The table lists the maximum atomic spin moment and maximum gap near the Fermi level of 12 point defects in crystals that contain nitrogen, calculated with mBJ in VASP. Before these calculations, we relax all crystal structures with PBEsol.

```json
[
  {"crystal": "AlGaIn2N4", "crystal structure": "I-4", "defect": "Ga vacancy, cell of 31 atoms", "max. spin moment of an atom (μB)": 0.54, "max. gap near the Fermi level (eV)": 0.87},
  {"crystal": "Y2ScAlN4", "crystal structure": "P-42m", "defect": "Sc vacancy, cell of 31 atoms", "max. spin moment of an atom (μB)": 0.48, "max. gap near the Fermi level (eV)": 0.89},
  {"crystal": "YSc2Al3N6", "crystal structure": "C2", "defect": "N interstitial, cell of 37 atoms", "max. spin moment of an atom (μB)": 0.25, "max. gap near the Fermi level (eV)": 1.06},
  {"crystal": "Ge3N4", "crystal structure": "I-43d", "defect": "N vacancy, cell of 27 atoms", "max. spin moment of an atom (μB)": 0.14, "max. gap near the Fermi level (eV)": 1.53},
  {"crystal": "AlBN2", "crystal structure": "Pm", "defect": "N interstitial, cell of 33 atoms", "max. spin moment of an atom (μB)": 0.47, "max. gap near the Fermi level (eV)": 1.59},
  {"crystal": "GaAl3N4", "crystal structure": "P-43m", "defect": "25% C", "max. spin moment of an atom (μB)": 0.34, "max. gap near the Fermi level (eV)": 1.59},
  {"crystal": "Si5GeN8", "crystal structure": "I-4", "defect": "Bi-doped, cell of 28 atoms", "max. spin moment of an atom (μB)": 0.18, "max. gap near the Fermi level (eV)": 1.67},
  {"crystal": "YScInN3", "crystal structure": "Imm2", "defect": "Ba-doped, cell of 30 atoms", "max. spin moment of an atom (μB)": 0.21, "max. gap near the Fermi level (eV)": 1.72},
  {"crystal": "AlB5N6", "crystal structure": "R3", "defect": "N vacancy (site 1 of 4), cell of 47 atoms", "max. spin moment of an atom (μB)": 0.41, "max. gap near the Fermi level (eV)": 2.08},
  {"crystal": "Si3N4", "crystal structure": "P31c", "defect": "O-doped, cell of 28 atoms", "max. spin moment of an atom (μB)": 0.33, "max. gap near the Fermi level (eV)": 2.49},
  {"crystal": "Ge2SiN4", "crystal structure": "Cc", "defect": "In-doped, cell of 28 atoms", "max. spin moment of an atom (μB)": 0.49, "max. gap near the Fermi level (eV)": 2.88},
  {"crystal": "ScAlN2", "crystal structure": "Cm", "defect": "Cd-doped, +1.5% biaxial strain in the (10-10) plane, cell of 36 atoms", "max. spin moment of an atom (μB)": 0.29, "max. gap near the Fermi level (eV)": 3.01}
]
```

Across these crystals, knowing the maximum atomic spin moment tells little about the maximum gap near the Fermi level.